Table of calculated band gaps for crystals that contain phosphorus

Calculations with r2SCAN in GPAW were carried out for 9 crystals that contain phosphorus. The table gives the resulting band gaps. All calculations were performed on structures that had been relaxed beforehand with LDA. The column for mean atomic mass is computed from the formula of each crystal and is independent of the method used.

| crystal | structure | mean atomic mass (u) | band gap (eV) |
|---|---|---|---|
| Ga4Sb2AsP | I-4 | 78.54 | 1.195 |
| PdP2 | C2/c | 56.12 | 0.438 |
| Ga3AsPN | P3m1 | 54.85 | 0.000 |
| GaP | wurtzite | 50.35 | 1.782 |
| GaP | zinc blende | 50.35 | 1.825 |
| AlGa3PN3 | P3m1 | 38.64 | 0.000 |
| Al3AsPN | P3m1 | 33.47 | 0.000 |
| Al5GaPN5 | P3m1 | 25.47 | 0.000 |
| Al5BPN5 | P3m1 | 20.56 | 1.853 |

No clear relation between the mean atomic mass and the band gap can be seen in this table. Averaged over the 5 crystals that contain nitrogen, the band gap is 0.371 eV. For the others, the average is 1.310 eV.